## Crystals of space group R-3m that contain arsenic compared by density, formation energy and volume per atom

What follows is a table of 7 crystals of space group R-3m that contain arsenic. For each, the density, formation energy and volume per atom come from calculations with PBEsol, carried out in the unnamed plane-wave code.

| crystal | density (g/cm³) | formation energy (eV/atom) | volume per atom (Å³) |
|---|---|---|---|
| Sn6SbAs3 | 5.65 | 0.1714 | 31.11 |
| HgAsSe2 | 8.08 | -0.0718 | 22.27 |
| Sc2AsTe | 5.50 | -1.3683 | 22.08 |
| Sc2AsSe | 5.12 | -1.6043 | 19.78 |
| Sc2AsS | 4.43 | -1.7370 | 18.44 |
| Ga2AsP | 5.80 | -0.0628 | 17.55 |
| Sc2AsO | 5.02 | -2.0317 | 14.96 |

The density and the formation energy are broadly linked, in that crystals with a higher density mostly show a higher formation energy. One exception is HgAsSe2. Its density of 8.08 g/cm³ is higher than the 5.65 g/cm³ of Sn6SbAs3, but its formation energy, at -0.0718 eV/atom, is lower than that of Sn6SbAs3, at 0.1714 eV/atom. If we separate the 4 crystals that contain scandium from the rest, the mean density comes to 5.02 g/cm³ for that group and 6.51 g/cm³ for the others.